Computed density and volume per atom of selected crystals with the half-Heusler structure

Table contents: density and volume per atom of 13 crystals with the half-Heusler structure, from PET-MAD-S 1.6 calculations performed with UPET. The mean atomic mass is not a calculated quantity. It follows directly from the chemical formula.

| crystal | density (g/cm³) | mean atomic mass (u) | volume per atom (Å³) |
|---|---|---|---|
| InAgAu | 10.415 | 140 | 22.30 |
| LiZnP | 3.686 | 34 | 15.51 |
| CdHF | 5.921 | 44 | 12.38 |
| NaAgO | 5.546 | 49 | 14.66 |
| HgHF | 9.115 | 74 | 13.40 |
| ScCuSn | 6.344 | 76 | 19.82 |
| ZnHF | 4.869 | 28 | 9.71 |
| TiNiSi | 5.278 | 45 | 14.12 |
| AlInPt | 9.481 | 112 | 19.67 |
| ScAuSn | 8.876 | 120 | 22.49 |
| BaIBr | 4.409 | 115 | 43.20 |
| NiSiGe | 6.275 | 53 | 14.06 |
| LiAlSn | 3.833 | 51 | 22.04 |

A higher mean atomic mass is mostly accompanied by a larger volume per atom. HgHF deviates from this trend: its mean atomic mass (74 u) exceeds that of LiZnP (34 u), yet its volume per atom (13.40 Å³) is smaller than that of LiZnP (15.51 Å³). The volume per atom increases steadily in the series ZnHF 9.71 Å³, CdHF 12.38 Å³, HgHF 13.40 Å³. The volume per atom averages 11.83 Å³ over the 3 entries that contain fluorine and 20.79 Å³ over all other entries.